### Minimum direct gaps for a set of crystals of space group Pm

For 13 crystals of space group Pm, the minimum direct gaps were calculated with PBEsol using Quantum ESPRESSO. The results are given in the table. Mean atomic masses were computed from the formula of each crystal and are not results of the calculations.

| crystal | minimum direct gap (eV) | mean atomic mass (u) |
|---|---|---|
| La2Br3Cl3 | 3.5 | 78 |
| Ga5In3P8 | 1.0 | 59 |
| Ba2TeSeO6 | 3.1 | 58 |
| ZrHf2GeO8 | 4.1 | 54 |
| ZrHf2SiO8 | 4.1 | 50 |
| Zr3HfO8 | 4.4 | 48 |
| Ga3InN4 | 1.0 | 48 |
| Zn3CdO4 | 0.3 | 47 |
| ZrHfGe2O8 | 4.0 | 45 |
| Sc2Zn2AlGaO8 | 2.8 | 32 |
| K2S2ClO4F | 1.8 | 26 |
| Al7GaN8 | 3.8 | 23 |
| Al7BN8 | 4.2 | 19 |

Sorting the crystals by minimum direct gap does not produce any clear ordering in mean atomic mass. For the 4 crystals that contain zirconium, the mean minimum direct gap is 4.2 eV. For the remaining crystals it is 2.4 eV. Zr3HfO8 has the largest minimum direct gap of all entries, 4.4 eV, while Zn3CdO4 has the smallest minimum direct gap, 0.3 eV.